## Density of states near the Fermi level, mean nearest-neighbour distance and maximum atomic spin moment of films that contain cobalt

The following table collects the density of states near the Fermi level, mean nearest-neighbour distance and maximum atomic spin moment for 9 films that contain cobalt. Every entry comes from a calculation with PBE in VASP.

```json
[
  {"crystal": "ScHfCo2(110)", "crystal structure": "Heusler", "film": "6.7 Å", "DOS within 0.2 eV of the Fermi level (states/eV per atom)": 0.80, "mean nearest-neighbour distance (Å)": 2.618, "max. spin moment of an atom (μB)": 0.015},
  {"crystal": "AlCoAg(11-20)", "crystal structure": "P3m1", "film": "4.2 Å", "DOS within 0.2 eV of the Fermi level (states/eV per atom)": 0.87, "mean nearest-neighbour distance (Å)": 2.480, "max. spin moment of an atom (μB)": 1.623},
  {"crystal": "CoAg(11-20)", "crystal structure": "R-3m", "film": "6.8 Å", "DOS within 0.2 eV of the Fermi level (states/eV per atom)": 1.07, "mean nearest-neighbour distance (Å)": 2.505, "max. spin moment of an atom (μB)": 1.871},
  {"crystal": "FeCo2(0001)", "crystal structure": "CdI2 type", "film": "12.3 Å", "DOS within 0.2 eV of the Fermi level (states/eV per atom)": 1.27, "mean nearest-neighbour distance (Å)": 2.490, "max. spin moment of an atom (μB)": 2.507},
  {"crystal": "FeCoNi(001)", "crystal structure": "P2/m", "film": "18.4 Å", "DOS within 0.2 eV of the Fermi level (states/eV per atom)": 0.87, "mean nearest-neighbour distance (Å)": 2.480, "max. spin moment of an atom (μB)": 2.788},
  {"crystal": "Fe2Co2Ni(001)", "crystal structure": "C2/m", "film": "10.9 Å", "DOS within 0.2 eV of the Fermi level (states/eV per atom)": 1.11, "mean nearest-neighbour distance (Å)": 2.456, "max. spin moment of an atom (μB)": 2.888},
  {"crystal": "Fe3Co2Ni(100)", "crystal structure": "Cmmm", "film": "5.8 Å", "DOS within 0.2 eV of the Fermi level (states/eV per atom)": 0.95, "mean nearest-neighbour distance (Å)": 2.427, "max. spin moment of an atom (μB)": 2.942},
  {"crystal": "FeCo2Pd(110)", "crystal structure": "P4mm", "film": "7.5 Å", "DOS within 0.2 eV of the Fermi level (states/eV per atom)": 0.98, "mean nearest-neighbour distance (Å)": 2.438, "max. spin moment of an atom (μB)": 2.973},
  {"crystal": "MnCo2Au(110)", "crystal structure": "Pmm2", "film": "8.6 Å", "DOS within 0.2 eV of the Fermi level (states/eV per atom)": 0.85, "mean nearest-neighbour distance (Å)": 2.460, "max. spin moment of an atom (μB)": 3.794}
]
```

Of all the crystals listed, MnCo2Au(110) has the largest maximum atomic spin moment, 3.794 μB, while ScHfCo2(110) has the smallest, 0.015 μB. As a rule, a larger mean nearest-neighbour distance tends to come with a smaller maximum atomic spin moment in this table, though not in every case. A departure from this is found for MnCo2Au(110) and Fe3Co2Ni(100). Although the mean nearest-neighbour distance of MnCo2Au(110) is larger (2.460 Å versus 2.427 Å), its maximum atomic spin moment is larger (3.794 μB versus 2.942 μB). Splitting the table helps here. The 5 crystals that contain iron average 2.820 μB in maximum atomic spin moment, while the rest average 1.826 μB.